Calculated defect formation energy, maximum shift of a host atom and outward shift of the neighbours of point defects in crystals that contain oxygen

Values of defect formation energy, maximum shift of a host atom and outward shift of the neighbours were computed with MACE-MPA-0+D3(BJ) in MACE for 12 point defects in crystals that contain oxygen. They are listed below.

```
crystal,crystal structure,defect,defect formation energy (eV),max. shift of a host atom (Å),mean outward shift of neighbours (Å)
CdSnO3,R32,"O vacancy (4-fold site), cell of 29 atoms",3.660,0.527,-0.172
ZnCdC2O6,R-3,"O vacancy, cell of 39 atoms",4.804,0.415,-0.129
ThSiO4,I4_1/amd,"O vacancy, cell of 35 atoms",5.900,0.134,-0.127
SnO2,I4/m,"Sn vacancy, cell of 35 atoms",5.300,0.406,-0.038
LiInO2,P4/nmm,"Li-on-In antisite, +1.5% biaxial strain in the (001) plane, cell of 32 atoms",1.328,0.131,-0.018
ZrTi2Pb3O9,Pmm2,"O vacancy (site 5 of 6), cell of 29 atoms",5.261,0.242,0.026
ZrTi3O8,Pm,"O vacancy (site 8 of 8), cell of 23 atoms",5.291,0.368,0.128
MgZnO2,R3m,"Mg vacancy, cell of 27 atoms",7.549,0.189,0.175
Ta3NbO10,Amm2,"O vacancy (site 4 of 6), cell of 27 atoms",4.577,0.949,0.209
MgAlInO4,R3m,"Al vacancy, cell of 27 atoms",11.317,0.457,0.219
HfGeO4,Cmmm,"Ge vacancy, cell of 23 atoms",10.722,0.480,0.226
ZrHfO4,Pban,"Hf vacancy, cell of 23 atoms",16.557,0.520,0.324
```

Crystals with a larger outward shift of the neighbours mostly also have a higher defect formation energy. One exception is the O vacancy in Ta3NbO10. Its outward shift of the neighbours is larger than that of the O vacancy in ThSiO4 (0.209 Å against -0.127 Å), but its defect formation energy, 4.577 eV, is lower than that of the O vacancy in ThSiO4, 5.900 eV. The outward shift of the neighbours ranges from -0.172 Å for the O vacancy in CdSnO3 to 0.324 Å for the Hf vacancy in ZrHfO4.